### Refractive index, elastic constant C44 and elastic constant C33 across a set of crystals that contain zirconium

We calculated the refractive index, elastic constant C44 and elastic constant C33 of 8 crystals that contain zirconium with PBEsol, running the calculations in VASP 6.6.1. The table gathers the results.

```
crystal     structure  long-wavelength refractive index  C44 (GPa)  C33 (GPa)
Zr3Si3N8         R-3m                              2.99      72.15        450
SrZrTeO2       P4/mmm                              2.69      19.36        137
CaZrSeO2       P4/mmm                              2.48      27.43        156
ZrHfTiGeO8        I-4                              2.33      36.13        334
ZrHfO4          P-4m2                              2.32      29.49        325
Ba3ZrHf2O9     P4/mmm                              2.19      93.70        341
ZrCO4        I4_1/amd                              2.14     126.47        588
Sr2ZrHfO6      P4/mmm                              2.13      78.82        359
```

There is a tendency here, though not a strict law. A higher refractive index generally goes with a lower elastic constant C44. The trend breaks for Zr3Si3N8 and CaZrSeO2: Zr3Si3N8 has a higher refractive index (2.99, against 2.48 for CaZrSeO2), but the elastic constant C44 of Zr3Si3N8 is higher, at 72.15 GPa against 27.43 GPa. ZrCO4 and Sr2ZrHfO6 have nearly the same refractive index, 2.14 and 2.13, but clearly different elastic constant C44: 126.47 GPa against 78.82 GPa.